The table below lists the formation energy, degree of spin polarisation near the Fermi level and net spin moment per atom I have calculated so far for 8 crystals of four elements, using PBE in the unnamed code. The column of mean atomic mass is derived from the formula of each crystal rather than calculated.

```
crystal    structure  formation energy (eV/atom)  degree of spin polarisation (%)  net moment per atom (μB)  mean atomic mass (u)
Mn6AlAuC2     P4/mmm                       −0.14                             8.40                     1.125                 57.76
TiRuPb2O6       I4/m                       −1.61                            99.69                     0.200                 65.93
ZrRuPb2O6     P4/mmm                       −1.65                            59.70                     0.207                 70.27
CsYCr2O6      P4/mmm                       −2.07                           100.00                     0.400                 42.18
BaCaMn2O6     P4/mmm                       −2.17                            99.82                     0.600                 38.33
TiTaMn2O6         R3                       −2.24                            85.02                     0.098                 43.47
Sr2ZrRuO6       I4/m                       −2.54                           100.00                     0.200                 46.35
Y2ScTiO6        I4/m                       −3.19                            80.52                     0.081                 36.66
```

The net spin moment per atom ranges from 0.081 μB for Y2ScTiO6 to 1.125 μB for Mn6AlAuC2. I see a general tendency for a higher formation energy to go with a larger net spin moment per atom. The trend does not hold for TiRuPb2O6 and BaCaMn2O6. Although the formation energy of TiRuPb2O6 is higher (−1.61 eV/atom compared with −2.17 eV/atom), its net spin moment per atom of 0.200 μB is smaller than the 0.600 μB of BaCaMn2O6.